## Mean nearest-neighbour distance and surface energy computed for films with (10-10) faces

For this table I ran UPET with PET-OMAD-S on 13 films with (10-10) faces and took their mean nearest-neighbour distance and surface energy from the output.

| crystal | crystal structure | film | mean nearest-neighbour distance (Å) | surface energy (J/m²) |
|---|---|---|---|---|
| Hf3CN2(10-10) | P-3m1 | 8.4 Å | 2.13 | 3.02 |
| Zr3CN2(10-10) | P-3m1 | 5.6 Å | 2.09 | 3.00 |
| V2N3(10-10) | P-3m1 | 4.8 Å | 1.66 | 2.26 |
| TaN(10-10) | NiAs type | 7.6 Å | 2.15 | 2.06 |
| MgO(10-10) | wurtzite | 11.4 Å | 1.94 | 1.40 |
| TiS(10-10) | NiAs type | 11.1 Å | 2.39 | 1.08 |
| Al(10-10) | P6_3/mmc | 7.4 Å | 2.81 | 0.97 |
| AlP(10-10) | wurtzite | 10.0 Å | 2.32 | 0.89 |
| LiAg(10-10) | R-3m | 5.1 Å | 2.69 | 0.83 |
| ZnPtSn2(10-10) | P-3m1 | 3.8 Å | 2.61 | 0.77 |
| CuAuSn2(10-10) | P-3m1 | 11.0 Å | 2.64 | 0.76 |
| CuAu5Sn6(10-10) | P-3m1 | 11.2 Å | 2.73 | 0.69 |
| GaAs(10-10) | wurtzite | 10.4 Å | 2.42 | 0.57 |

I get the highest surface energy for Hf3CN2(10-10) (3.02 J/m²) and the lowest surface energy for GaAs(10-10) (0.57 J/m²). Where the mean nearest-neighbour distance is larger, the surface energy is mostly lower. Al(10-10) and GaAs(10-10) don't fit the trend. Although Al(10-10) has the larger mean nearest-neighbour distance (2.81 Å versus 2.42 Å), its surface energy is higher: 0.97 J/m² against 0.57 J/m².